## Table of change in volume per atom and distance to the site's neighbours for point defects in crystals that contain zinc

The change in volume per atom and distance to the site's neighbours of 11 point defects in crystals that contain zinc are tabulated below. I obtained them from calculations with SevenNet-l3i5, carried out in SevenNet 0.13.0.

| crystal | crystal structure | defect | change in volume (%) | mean distance to neighbours (Å) |
|---|---|---|---|---|
| ZnSe | wurtzite | Cl-doped, cell of 36 atoms | 0.24 | 2.642 |
| ZnHg4Te5 | R3m | As-doped, cell of 30 atoms | -1.64 | 2.613 |
| Cu2ZnSnSe4 | I-42m | Co-doped, cell of 32 atoms | 0.03 | 2.396 |
| ZnP2 | Pna2_1 | As-doped, cell of 24 atoms | 1.17 | 2.393 |
| ZnO | rock salt | P-doped, cell of 54 atoms | 2.33 | 2.315 |
| TiZnO3 | R3c | P-doped, cell of 40 atoms | 3.70 | 2.314 |
| InGaZnO4 | R3m | Ag-doped, cell of 28 atoms | 0.18 | 2.273 |
| MgZnCdO3 | P-3m1 | 12.5% Ga | -0.92 | 2.079 |
| ZnAl2O4 | spinel | Ni-doped, cell of 56 atoms | 0.32 | 2.030 |
| MgZnSiO4 | Imma | Al-doped, cell of 28 atoms | 0.00 | 1.975 |
| Mg2Zn3CdO6 | Cm | 16.7% Ga | -0.04 | 1.903 |

P-doped TiZnO3 has the largest change in volume per atom in the table, at 3.70 %, and As-doped ZnHg4Te5 the smallest change in volume per atom, at -1.64 %. Distance to the site's neighbours and change in volume per atom do not appear to be related in any obvious way here.